## Lattice parameter a and density of crystals of space group P-31m that contain nitrogen

Calculated lattice parameter a and density of 6 crystals of space group P-31m that contain nitrogen are given below. Method: HSE06. Program: the unnamed code. Mean atomic masses are taken from the formulas, not from the calculations.

| crystal | mean atomic mass (u) | a (Å) | density (g/cm³) |
|---|---|---|---|
| Ta6CN2 | 125.08 | 5.315 | 15.6 |
| Nb6CN2 | 66.38 | 5.308 | 8.2 |
| Ta2N | 125.30 | 5.280 | 15.8 |
| Mn2FeC6N6 | 21.46 | 6.080 | 2.6 |
| V6CN2 | 38.41 | 4.890 | 6.2 |
| Cr2N | 39.33 | 4.723 | 7.1 |

Of the crystals listed, Mn2FeC6N6 has the largest lattice parameter a and Cr2N the smallest. For these crystals, density and lattice parameter a are not related in any evident way. The series V6CN2 4.890 Å, Nb6CN2 5.308 Å, Ta6CN2 5.315 Å replaces one element by the next below it in its group. The lattice parameter a rises at each step.